### Surface energy, ionisation energy, electron affinity and band gap for a set of films that contain bismuth

Below are 11 films that contain bismuth with their surface energy, ionisation energy, electron affinity and band gap, as calculated using Quantum ESPRESSO with PBEsol.

| crystal | crystal structure | film | surface energy (J/m²) | ionisation energy (eV) | electron affinity (eV) | band gap (eV) |
|---|---|---|---|---|---|---|
| LiBiO3(11-20) | R-3c | 10.8 Å | 1.1 | 7.3 | 7.162 | 0.171 |
| SrBi2O6(11-20) | P-31m | 11.2 Å | 1.0 | 7.0 | 6.198 | 0.773 |
| TlBiCl4(010) | Cmmm | 15.2 Å | 0.0 | 6.4 | 4.697 | 1.681 |
| TaBiTe4(100) | Pmn2_1 | 7.8 Å | 0.3 | 4.8 | 4.336 | 0.495 |
| BiSbSe3(100) | Pnma | 17.4 Å | 0.1 | 5.3 | 4.333 | 0.928 |
| GaBiO3(11-20) | R3c | 11.0 Å | 1.0 | 6.5 | 4.125 | 2.392 |
| NaBiSe2(11-20) | R3m | 4.9 Å | 0.2 | 5.4 | 3.974 | 1.431 |
| BiS2(001) | C2/m | 13.2 Å | 0.2 | 4.9 | 3.882 | 1.027 |
| TlBiS2(11-20) | R-3m | 8.2 Å | 0.4 | 4.7 | 3.355 | 1.365 |
| La2BiN(100) | P4/nmm | 9.5 Å | 0.8 | 3.0 | 2.495 | 0.465 |
| Sr4BiSb(100) | I4mm | 5.0 Å | 0.4 | 2.4 | 2.197 | 0.160 |

Crystals with a larger electron affinity mostly have a higher ionisation energy as well, though not in every case. One exception: TaBiTe4(100) has the larger electron affinity (4.336 eV against 3.974 eV for NaBiSe2(11-20)), yet its ionisation energy (4.8 eV) is lower than that of NaBiSe2(11-20) (5.4 eV). Mean electron affinity: 5.828 eV for the 3 crystals that contain oxygen, 3.659 eV for all others. Electron affinity ranges from 2.197 eV for Sr4BiSb(100) up to 7.162 eV for LiBiO3(11-20).